The following table reports calculated densities of states near the Fermi level for 9 crystals that contain gallium, obtained with PBEsol in VASP 6.6.1. Structural relaxation had been carried out separately with r2SCAN before the properties were computed. The column for the mean atomic mass contains values derived from the chemical formulae, not from the calculations.

```
crystal	structure	mean atomic mass (u)	DOS within 0.2 eV of the Fermi level (states/eV per atom)
Ga2InBi2As	Cm	124.52	0.098
GaIn2Te3	Immm	113.69	0.421
Ga3Pd7	C2/m	95.41	0.298
GaIn2Se3	Immm	89.38	0.352
Ga8AuSb	C222	87.65	0.330
Zn3Ga2Ag3	Pmm2	82.40	0.220
Ga3InSb2P2	R3m	78.68	0.031
GaIn2S3	Immm	65.92	0.309
Ti6GaSb	P-6m2	59.84	1.022
```

The highest density of states near the Fermi level in the table belongs to Ti6GaSb (1.022 states/eV per atom) and the lowest density of states near the Fermi level to Ga3InSb2P2 (0.031 states/eV per atom). Across the crystals listed, the mean atomic mass gives no reliable indication of the density of states near the Fermi level. The density of states near the Fermi level grows steadily along GaIn2S3 0.309 states/eV per atom, GaIn2Se3 0.352 states/eV per atom, GaIn2Te3 0.421 states/eV per atom, a series in which one element descends through its group while the rest of the composition is unchanged.